For 17 crystals that contain phosphorus, the density and formation energy were calculated with PBEsol, using Quantum ESPRESSO. The results are given in the table below. Unlike the other columns, the mean atomic mass comes from the formula alone, not from the calculations.

```
crystal             density (g/cm³)  mean atomic mass (u)  formation energy (eV/atom)
LiMnPO4 (P-42c)                2.98                    22                      -2.142
Sc2PCl3 (P4/mmm)               2.88                    38                      -1.668
Sn2Pb4P2O13 (Imm2)             8.53                    64                      -1.549
Hf5P4C (R-3m)                 10.47                   103                      -1.212
Na2PClO8 (P3)                  1.29                    20                      -1.045
BaLiGaP2 (I-4m2)               4.46                    55                      -0.825
Al3P2N (Pm)                    2.65                    26                      -0.689
ZnGaPS (R3m)                   4.18                    50                      -0.594
Al3AsP2 (Cm)                   2.84                    36                      -0.522
Al3Ga2AsP4 (R3m)               3.35                    42                      -0.481
Ga2InP3 (Imm2)                 4.43                    58                      -0.328
GaIn5P6 (P3m1)                 4.68                    69                      -0.223
In4As3P (R3m)                  5.40                    89                      -0.192
Au4AsP5 (Cm)                   8.87                   102                      -0.112
AlIn4Sb3P2 (R3m)               5.13                    91                      -0.079
Cr6Ge5P (R32)                  7.46                    59                      -0.061
B3Sb2P (I-4m2)                 5.46                    51                       0.211
```

In most cases, a higher density goes together with a higher mean atomic mass. One exception: Sn2Pb4P2O13 has a higher density than AlIn4Sb3P2 (8.53 g/cm³ against 5.13 g/cm³), while the mean atomic mass of Sn2Pb4P2O13 is lower (64 u against 91 u).

AlIn4Sb3P2 has heavier atoms than Sn2Pb4P2O13, which on its own would raise its density. Its atoms, however, take up more room: 29.571 Å³ per atom for AlIn4Sb3P2 against 12.383 Å³ for Sn2Pb4P2O13. Because density is the ratio of mass to volume per atom, the volume difference decides the comparison. At the upper end of the density values is Hf5P4C, with 10.47 g/cm³. At the lower end is Na2PClO8, with 1.29 g/cm³.